Calculated density of states at the Fermi level, maximum atomic spin moment and lattice parameter a of crystals of space group P4/mmm that contain oxygen

We compute the density of states at the Fermi level, maximum atomic spin moment and lattice parameter a of 14 crystals of space group P4/mmm that contain oxygen with PBE, using the unnamed code, and collect the results in the table below. Whether all of these crystals can be prepared remains open from such calculations, since some exist only on paper.

```
crystal    DOS at the Fermi level (states/eV per atom)  max. spin moment of an atom (μB)  a (Å)
Ba2TiMnO6                                        0.086                              2.41   5.60
Ba2HfMnO6                                        0.124                              2.47   5.70
Ba2ZrMnO6                                        0.125                              2.46   5.71
Ba2MnSnO6                                        0.148                              2.48   5.72
BaCaMn2O6                                        0.188                              2.39   5.47
Sr2ZrVO6                                         0.261                              0.75   5.67
Sr2ZrRuO6                                        0.264                              1.10   4.08
CsYCr2O6                                         0.279                              1.63   3.96
La2AlRuO6                                        0.291                              0.43   3.90
RbYV2O6                                          0.308                              0.75   3.88
RbYCr2O6                                         0.321                              1.60   3.90
KYCr2O6                                          0.356                              1.57   3.85
CrWO6                                            0.429                              0.12   3.75
Ti2GaCuO6                                        0.622                              0.10   3.86
```

The largest maximum atomic spin moment belongs to Ba2MnSnO6 (2.48 μB) and the smallest maximum atomic spin moment to Ti2GaCuO6 (0.10 μB). A larger maximum atomic spin moment mostly goes with a lower density of states at the Fermi level in this set. RbYCr2O6 and Sr2ZrVO6 illustrate a departure: the maximum atomic spin moment is 1.60 μB for RbYCr2O6 and 0.75 μB for Sr2ZrVO6, but the density of states at the Fermi level of RbYCr2O6 (0.321 states/eV per atom) is higher than that of Sr2ZrVO6 (0.261 states/eV per atom).